For 8 arsenic-doped crystals, the change in volume per atom and maximum gap near the Fermi level were calculated with r2SCAN+D3(BJ) using VASP. The results are tabulated below.

```
crystal	crystal structure	defect	change in volume (%)	max. gap near the Fermi level (eV)
Sn2SeS3	P3m1	As-doped, cell of 24 atoms	-0.10	0.47
Ga4Se3S	Pm	As-doped, cell of 32 atoms	-1.12	1.19
CuSeCN	R3m	As-doped, cell of 32 atoms	-0.70	1.93
W4Se5S3	P3m1	As-doped, cell of 36 atoms	-0.50	0.40
W2SeS3	Cm	As-doped, cell of 36 atoms	-0.23	0.98
Sn3Se4S2	P-3m1	As-doped, cell of 36 atoms	-0.46	0.21
Bi2Te3	R-3m	As-doped, cell of 35 atoms	-2.07	0.63
Al2SeS	P3m1	As-doped, cell of 48 atoms	0.46	0.82
```

The change in volume per atom was largest for As-doped Al2SeS, with 0.46 %, and smallest for As-doped Bi2Te3, with -2.07 %. Across the entries, the change in volume per atom and the maximum gap near the Fermi level varied without a clear pattern between them.